The following 11 point defects in crystals that contain cobalt were calculated with MACE-MPA-0 in MACE 0.3.16, and the table gives their defect formation energy, maximum shift of a host atom and outward shift of the neighbours.

| crystal | crystal structure | defect | defect formation energy (eV) | max. shift of a host atom (Å) | mean outward shift of neighbours (Å) |
|---|---|---|---|---|---|
| Cd3CoS4 | Amm2 | S vacancy (next to 2 Cd and 2 Co), cell of 31 atoms | 2.4 | 0.901 | 0.7 |
| ZrCo2Si2 | I4/mmm | Si-on-Zr antisite, cell of 25 atoms | 3.8 | 0.092 | 0.0 |
| Ga5Fe3Co8 | R-3m | Ga-on-Fe antisite (site 1 of 2), cell of 48 atoms | -0.1 | 0.024 | 0.0 |
| Ti3CoNi4Si4 | Pm | Ni vacancy (site 2 of 4), cell of 23 atoms | 2.2 | 0.118 | 0.0 |
| FeCoB2 | Pmn2_1 | Co vacancy, cell of 31 atoms | 1.5 | 0.070 | 0.0 |
| Al2CoRu | P4/mmm | Ru vacancy, cell of 31 atoms | 1.6 | 0.029 | 0.0 |
| CoCu | R-3m | Cu vacancy, cell of 31 atoms | 1.5 | 0.050 | 0.0 |
| Co2PdPtSi4 | Pm | Co vacancy (next to 2 Co, 2 Pt and 6 Si), cell of 31 atoms | 1.7 | 0.257 | 0.0 |
| Al10Co3PtRh | Pm | Al vacancy (site 6 of 10), cell of 29 atoms | 1.9 | 0.362 | -0.1 |
| TaNbCo4 | F-43m | Co vacancy, cell of 23 atoms | 2.1 | 0.089 | -0.1 |
| Ti3Co3SiGe2 | P-6 | Ge vacancy (next to 3 Co and 6 Ti), cell of 26 atoms | 3.1 | 0.284 | -0.1 |

There is a tendency for the defect formation energy to be higher in crystals whose maximum shift of a host atom is larger, with some exceptions. A counterexample is the Al vacancy in Al10Co3PtRh against the Si-on-Zr antisite in ZrCo2Si2: its maximum shift of a host atom is larger (0.362 Å against 0.092 Å), but its defect formation energy of 1.9 eV is lower than the 3.8 eV of the Si-on-Zr antisite in ZrCo2Si2. A further exception is the Co vacancy in Co2PdPtSi4. Its maximum shift of a host atom is larger than that of the Co vacancy in TaNbCo4 (0.257 Å against 0.089 Å), yet its defect formation energy is lower (1.7 eV against 2.1 eV). The mean defect formation energy is 2.7 eV over the 4 crystals that contain silicon and 1.6 eV over all other entries.